### Maximum atomic spin moment and density of states near the Fermi level for crystals of space group Pmc2_1

The table below lists the maximum atomic spin moment and density of states near the Fermi level of 6 crystals of space group Pmc2_1. All values were calculated with WC in FLEUR. A different method, PBEsol, was used earlier to relax the crystal structures.

| crystal | max. spin moment of an atom (μB) | DOS within 0.2 eV of the Fermi level (states/eV per atom) |
|---|---|---|
| FeCoB2 | 0.99 | 0.57 |
| FeMoB2 | 1.36 | 0.63 |
| VPdPtSi | 1.00 | 0.83 |
| CrRuAs2 | 1.99 | 0.72 |
| CrFeB2 | 1.40 | 0.74 |
| MnFeB2 | 1.73 | 0.50 |

The density of states near the Fermi level runs from 0.50 states/eV per atom for MnFeB2 up to 0.83 states/eV per atom for VPdPtSi. Knowing the density of states near the Fermi level of a crystal here does not tell you much about its maximum atomic spin moment.